## Computed density, volume per atom and formation energy for a set of crystals that contain carbon

Here the calculated density, volume per atom and formation energy are shown for 12 crystals that contain carbon. The values come from PET-OMAD-S calculations carried out in UPET 0.3.1. No calculation is involved in the mean atomic mass, which is obtained from the formula.

| crystal | structure | mean atomic mass (u) | density (g/cm³) | volume per atom (Å³) | formation energy (eV/atom) |
|---|---|---|---|---|---|
| Ti2Mo2CN | Imm2 | 52.3 | 7.116 | 12.2 | −0.7394 |
| NbSi5Ge3C3 | P3m1 | 40.6 | 4.347 | 15.5 | 0.2841 |
| SiGe6C5 | Cm | 43.7 | 5.426 | 13.4 | 0.6590 |
| Si7SnC8 | R3m | 25.7 | 3.881 | 11.0 | −0.0669 |
| Ta6AlSnC4 | P-6m2 | 106.6 | 13.163 | 13.5 | −0.5692 |
| WC | P6_3mc | 97.9 | 12.940 | 12.6 | 0.5392 |
| Ti2Nb2CN3 | Pmmm | 41.9 | 6.873 | 10.1 | −1.4161 |
| Cs2PtC2 | P-3m1 | 97.0 | 5.750 | 28.0 | −0.0486 |
| Si2GeC3 | Imm2 | 27.5 | 4.100 | 11.1 | 0.4556 |
| Nb2CN | P4/mmm | 53.0 | 8.180 | 10.8 | −0.9123 |
| GePb4C3 | Cm | 117.2 | 9.666 | 20.1 | 0.7909 |
| Nb3C2N | P6_322 | 52.8 | 8.151 | 10.8 | −0.8507 |

At 28.0 Å³, the volume per atom of Cs2PtC2 is the largest in this set, while Ti2Nb2CN3 has the smallest volume per atom, 10.1 Å³. Across most of the table, the crystals with a larger volume per atom are also the ones with a higher formation energy. One exception is Ta6AlSnC4 compared with Si2GeC3: its volume per atom is larger, 13.5 Å³ against 11.1 Å³, but its formation energy of −0.5692 eV/atom is lower than the 0.4556 eV/atom of Si2GeC3. Among the crystals, 4 contain nitrogen. Their mean volume per atom is 11.0 Å³, compared with 15.7 Å³ for the remaining ones.